# Crystals that contain antimony, densities

Listed below are the densities of 13 crystals that contain antimony, as calculated with PBE in VASP. The mean atomic mass in the table is not a calculated result. It follows directly from the formula.

```
crystal             density (g/cm³)  mean atomic mass (u)
InAlSb2 (P3m1)                4.819                  96.3
Sb3As5 (R3m)                  5.906                  92.5
GeBiSbTe4 (P2)                6.354                 130.5
La4PbSb2 (I-42d)              7.143                 143.8
NiSb (zinc blende)            6.446                  90.2
Ba3SbN (Pm-3m)                5.397                 109.6
TaSbO5 (I4mm)                 4.795                  54.7
AuBi8Sb (C222)               10.212                 199.1
AlGaInSb3 (Pmn2_1)            4.956                  96.1
Ta3Mn3Sb2 (Pmm2)             11.833                 118.9
Al12Sb2AsP9 (Cm)              2.837                  38.4
Al8Sb3As2P3 (P3m1)            3.444                  51.5
Ga2InSb3 (P3m1)               5.330                 103.3
```

Ta3Mn3Sb2 has the highest density of all entries (11.833 g/cm³), while Al12Sb2AsP9 has the lowest (2.837 g/cm³). On the whole, a higher density tends to come with a higher mean atomic mass.

This does not hold for NiSb and Ga2InSb3. The density of NiSb is higher (6.446 g/cm³ against 5.330 g/cm³), but its mean atomic mass of 90.2 u is lower than the 103.3 u of Ga2InSb3. The density of Ga2InSb3 is lower than that of NiSb, despite its heavier atoms. Its atoms take up more room (32.2 Å³ against 23.2 Å³ per atom), and since density is mean atomic mass divided by volume per atom, this is what decides it. Compare Sb3As5 with InAlSb2 as well: with 5.906 g/cm³ against 4.819 g/cm³, Sb3As5 has the higher density, but with 92.5 u against 96.3 u, its mean atomic mass is lower. InAlSb2 is less dense than Sb3As5 even though its atoms are heavier. This comes down to volume per atom alone, with 33.2 Å³ for InAlSb2 against 26.0 Å³ for Sb3As5. Averaged over the 4 crystals that contain aluminium, the density is 4.014 g/cm³. For the remaining crystals the mean is 7.046 g/cm³.

With PBE, calculated volumes usually come out slightly too large, so the densities are slightly too low.